**Tellurium-doped crystals: maximum gap near the Fermi level, change in volume per atom, maximum atomic spin moment and distance to the site's neighbours**

The table below lists the maximum gap near the Fermi level, change in volume per atom, maximum atomic spin moment and distance to the site's neighbours of 6 tellurium-doped crystals. All values were calculated with r2SCAN in the unnamed plane-wave code.

| crystal | crystal structure | defect | max. gap near the Fermi level (eV) | change in volume (%) | max. spin moment of an atom (μB) | mean distance to neighbours (Å) |
|---|---|---|---|---|---|---|
| Na3ClO | Pm-3m | Te-doped, cell of 40 atoms | 2.58 | 2.16 | 0.207 | 3.1824 |
| KClO3 | P2_1/m | Te-doped, cell of 40 atoms | 4.49 | 2.49 | 0.232 | 1.8315 |
| CsAuBr3 | I4/mmm | Te-doped, cell of 30 atoms | 1.07 | 1.64 | 0.315 | 2.5254 |
| NiO | R-3m | Te-doped, cell of 28 atoms | 0.62 | 5.64 | 1.599 | 2.3563 |
| MgO2 | Pa-3 | Te-doped, cell of 48 atoms | 0.69 | 3.48 | 0.185 | 2.1646 |
| SrHBr | P4/nmm | Te-doped, cell of 48 atoms | 2.95 | 1.24 | 0.473 | 3.2815 |

The largest change in volume per atom in the table was found for Te-doped NiO, at 5.64 %, while the smallest change in volume per atom was that of Te-doped SrHBr, at 1.24 %. I found that a larger change in volume per atom usually went together with a smaller distance to the site's neighbours. The trend was broken by Te-doped NiO and Te-doped KClO3: although the change in volume per atom of Te-doped NiO (5.64 %) was larger than that of Te-doped KClO3 (2.49 %), its distance to the site's neighbours (2.3563 Å) was larger than that of Te-doped KClO3 (1.8315 Å).